### Density of states near the Fermi level and Fermi velocity computed for crystals of space group P-3m1

We calculate the density of states near the Fermi level and Fermi velocity of 7 crystals of space group P-3m1 with PBEsol in Elk, and the following table reports the results. All structures enter these calculations after a prior relaxation with PBE. Unlike the other columns, the mean atomic mass requires no calculation, since the formula determines it.

```
crystal  DOS within 0.2 eV of the Fermi level (states/eV per atom)  mean Fermi velocity (×10⁵ m/s)  mean atomic mass (u)
TaCrN2                                                        0.60                            3.66                  65.2
TiTaN2                                                        0.56                            3.42                  64.2
WMoN2                                                         0.45                            7.16                  77.0
ZrTaN2                                                        0.43                            4.84                  75.0
HfTaN2                                                        0.42                            4.81                  96.9
TaMoN2                                                        0.40                            6.09                  76.2
TaNbN2                                                        0.27                            4.44                  75.5
```

- WMoN2 shows the highest Fermi velocity in the table (7.16 ×10⁵ m/s), while TiTaN2 shows the lowest (3.42 ×10⁵ m/s).
- A higher mean atomic mass tends to go with a higher Fermi velocity in this table.
- HfTaN2 and TaMoN2 depart from the trend. With a mean atomic mass of 96.9 u, HfTaN2 exceeds TaMoN2 (76.2 u), yet the Fermi velocity of HfTaN2, 4.81 ×10⁵ m/s, is lower than that of TaMoN2, 6.09 ×10⁵ m/s.
- In the series TiTaN2 3.42 ×10⁵ m/s, ZrTaN2 4.84 ×10⁵ m/s, HfTaN2 4.81 ×10⁵ m/s, one element descends its group, and the Fermi velocity rises at some steps and falls at others.
- TaMoN2 and TaNbN2 have nearly the same mean atomic mass, 76.2 u and 75.5 u, yet their Fermi velocity differs clearly: 6.09 ×10⁵ m/s against 4.44 ×10⁵ m/s.